**Minimum direct gaps for a set of crystals that contain sulfur**

For 10 crystals that contain sulfur, the table gives the minimum direct gaps as calculated with HSE06 in Quantum ESPRESSO. The structures used here are those relaxed with PBEsol. The mean atomic mass comes from the formula alone, not from the calculations.

```
crystal              mean atomic mass (u)  minimum direct gap (eV)
RbLiS2 (P3m1)                       39.13                    2.478
KS (P6_3/mmc)                       35.58                    2.705
CdAg2SiS4 (I-42m)                   60.56                    2.143
Zr2SN2 (P6_3/mmc)                   48.50                    2.649
Cs2S3 (Cmc2_1)                      72.40                    2.468
CdS (zinc blende)                   72.23                    1.963
KLiS2 (P3m1)                        27.54                    2.497
CaS (rock salt)                     36.07                    4.273
MgHgS2 (P-4m2)                      72.25                    2.095
Li2S (antifluorite)                 15.31                    5.444
```

The minimum direct gap tends to fall as the mean atomic mass rises. An exception: Cs2S3, with a higher mean atomic mass than CdS (72.40 u against 72.23 u), has a minimum direct gap of 2.468 eV, which is larger than the 1.963 eV of CdS. Compare KS and CaS: mean atomic mass 35.58 u and 36.07 u, minimum direct gap 2.705 eV and 4.273 eV. The first pair is close, the second is not.